A table of crystals of space group P-42m that contain nitrogen and their minimum direct gap, density, volume per atom and lattice parameter c

Below you will find 6 crystals of space group P-42m that contain nitrogen, each with its minimum direct gap, density, volume per atom and lattice parameter c. These numbers were calculated, not measured: the method is PBE, and the program is SIESTA.

```json
[
  {"crystal": "ScGaB2N4", "minimum direct gap (eV)": 2.6, "density (g/cm³)": 4.337, "volume per atom (Å³)": 9.2, "c (Å)": 4.50},
  {"crystal": "Al2GaInN4", "minimum direct gap (eV)": 1.9, "density (g/cm³)": 4.985, "volume per atom (Å³)": 12.3, "c (Å)": 4.60},
  {"crystal": "ScAl2GaN4", "minimum direct gap (eV)": 3.2, "density (g/cm³)": 3.898, "volume per atom (Å³)": 12.0, "c (Å)": 4.61},
  {"crystal": "YAl2GaN4", "minimum direct gap (eV)": 2.4, "density (g/cm³)": 4.354, "volume per atom (Å³)": 12.8, "c (Å)": 4.74},
  {"crystal": "ScGaIn2N4", "minimum direct gap (eV)": 1.3, "density (g/cm³)": 5.625, "volume per atom (Å³)": 14.8, "c (Å)": 4.86},
  {"crystal": "Y2ScGaN4", "minimum direct gap (eV)": 0.5, "density (g/cm³)": 4.580, "volume per atom (Å³)": 15.8, "c (Å)": 4.90}
]
```

Of all the crystals in the table, ScAl2GaN4 has the largest minimum direct gap, 3.2 eV, and Y2ScGaN4 has the smallest, 0.5 eV. There is a tendency here: a larger volume per atom usually goes along with a smaller minimum direct gap. ScAl2GaN4 and ScGaB2N4 go against this. With 12.0 Å³, ScAl2GaN4 has the larger volume per atom (for ScGaB2N4 it is 9.2 Å³), but the minimum direct gap of ScAl2GaN4, 3.2 eV, is larger than that of ScGaB2N4, 2.6 eV.